We calculated band gaps for 10 crystals that contain oxygen with PBE0@PBE, using GPAW. The table gives the results. The crystal structures were relaxed beforehand with PBE. The mean atomic mass column follows directly from each formula and was not calculated.

| crystal | band gap (eV) | mean atomic mass (u) |
|---|---|---|
| LaYAl2O6 (Imm2) | 6.804 | 38 |
| ZnCO3 (R-3c) | 6.448 | 25 |
| ZrO2 (P2_1/c) | 6.341 | 41 |
| AlAsO3 (R3m) | 6.236 | 30 |
| YAlO3 (P6_3/mmc) | 5.970 | 33 |
| LaLuAl2O6 (P-3m1) | 5.806 | 46 |
| ZnWO4 (P2/c) | 5.347 | 52 |
| SnO2 (Cc) | 4.508 | 50 |
| WO3 (P4/ncc) | 3.010 | 58 |
| SnPbO3 (Amm2) | 2.766 | 75 |

LaYAl2O6 has the largest band gap in the table, 6.804 eV. The smallest band gap, 2.766 eV, belongs to SnPbO3. The band gap and the mean atomic mass largely run against each other: a larger band gap usually comes with a lower mean atomic mass. The trend does not hold for LaYAl2O6 and AlAsO3. With 6.804 eV against 6.236 eV, the band gap of LaYAl2O6 is larger, while its mean atomic mass, 38 u against 30 u, is higher. Averaged over the 4 crystals that contain aluminium, the band gap is 6.204 eV. For the rest it is 4.737 eV.